Computed maximum zone-centre phonon frequency without LO shift and volume per atom of crystals that contain gallium

The table lists 13 crystals that contain gallium together with their maximum zone-centre phonon frequency without LO shift and volume per atom, calculated with vdW-DF-C09 in SIESTA.

```
crystal	structure	max. phonon at Γ, no LO shift (cm⁻¹)	volume per atom (Å³)
GaHgSe2	R-3m	173.2	21.841
GaBi	zinc blende	179.9	32.597
GaSb	zinc blende	225.7	29.339
GaInAs2	P-4m2	237.2	26.084
Ga2InSbAs2	P3m1	244.4	27.266
AlGaIn2Sb4	Amm2	299.9	32.224
GaP	zinc blende	356.6	20.725
GaS	P6_3/mmc	363.4	21.559
AlGaSe5	I-4	368.4	24.153
AlGa2P3	Imm2	436.0	20.759
GaN	zinc blende	541.0	11.579
GaInN2	P3m1	637.0	13.759
YGaO3	cubic perovskite	735.9	11.068
```

The volume per atom and the maximum zone-centre phonon frequency without LO shift tend to move in opposite directions across the table. An exception is AlGaIn2Sb4 compared with GaHgSe2. Although AlGaIn2Sb4 has the larger volume per atom, 32.224 Å³ against 21.841 Å³, its maximum zone-centre phonon frequency without LO shift of 299.9 cm⁻¹ is higher than the 173.2 cm⁻¹ of GaHgSe2.